**Calculated values of effective hole mass, band gap and effective electron mass for crystals that contain silicon**

Calculations with mBJ in VASP 6.6.1 gave the effective hole mass, band gap and effective electron mass of 16 crystals that contain silicon, which are listed in the table. Before these calculations, the structures were relaxed with r2SCAN. Unlike the other columns, the mean atomic mass came from the formula rather than from the calculations.

```
crystal,structure,hole mass (mₑ),mean atomic mass (u),band gap (eV),electron mass (mₑ)
Mg4SiGeO8,P3m1,4.45,23.3,6.387,0.52
SiGe2SnO8,C2,4.34,35.0,5.197,0.78
SiGeO4,P2_1/c,1.53,27.5,4.887,0.41
Si3SnO8,Pmmm,1.66,27.6,4.739,0.40
HfSi2GeO8,P-1,1.84,36.3,4.647,0.49
Mg3ZnSi2Ge2N8,P1,1.84,28.2,4.330,0.35
SnSiO4,I4_1md,1.61,35.1,4.235,0.35
ZrSi2GeO8,P-1,1.90,29.0,4.160,0.78
ZnCdSiGeO6,Pc,1.96,37.4,3.956,0.35
Cd2SiGeO6,P2_1/c,1.72,42.2,3.598,0.33
HfSiGe2O8,Pmmm,2.16,40.0,3.390,0.43
HfSiGe2Sn4O16,Fmmm,2.53,45.1,3.014,0.32
Zr2HfSiO8,Pmmm,3.17,43.1,2.870,0.73
ZrSiGeSnO8,Pmmm,2.95,36.6,2.706,0.53
Si10GeSn,Pm,0.30,39.3,0.792,0.29
Si10GeSn5,P2,0.19,59.2,0.482,0.27
```

The mean effective electron mass was 0.68 mₑ for the 3 crystals that contain zirconium and 0.41 mₑ for all other entries. Where the effective hole mass was larger, the effective electron mass was usually larger too. An exception appeared between HfSiGe2Sn4O16 and SiGeO4. The effective hole mass was 2.53 mₑ for HfSiGe2Sn4O16 and 1.53 mₑ for SiGeO4, but the effective electron mass was 0.32 mₑ and 0.41 mₑ, so the effective electron mass of HfSiGe2Sn4O16 was smaller. The calculations gave no information on whether each crystal can actually be made. Some of them exist only on paper.